## Mean nearest-neighbour distance and lattice thermal conductivity at 300 K for crystals that contain titanium

This table holds mean nearest-neighbour distance and lattice thermal conductivity at 300 K of 7 crystals that contain titanium. None of it is measured. I calculated everything with PET-MAD-S 1.6 in UPET.

```
crystal,structure,mean nearest-neighbour distance (Å),lattice thermal conductivity at 300 K (W/(m K))
BaTiO3,P2_1/m,1.973,2.4
Ba2HfTiO6,Fm-3m,2.179,6.6
TiO2,I4_1/amd,1.933,8.6
Ti2N2O,I4/mmm,1.888,24.3
TiCoSb,half-Heusler,2.531,25.2
TiSi3O8,Cmmm,1.788,25.5
TiSnC2,P-4m2,2.094,68.5
```

The lattice thermal conductivity at 300 K and the mean nearest-neighbour distance show no clear connection here. The lattice thermal conductivity at 300 K ranges from 2.4 W/(m K) for BaTiO3 to 68.5 W/(m K) for TiSnC2.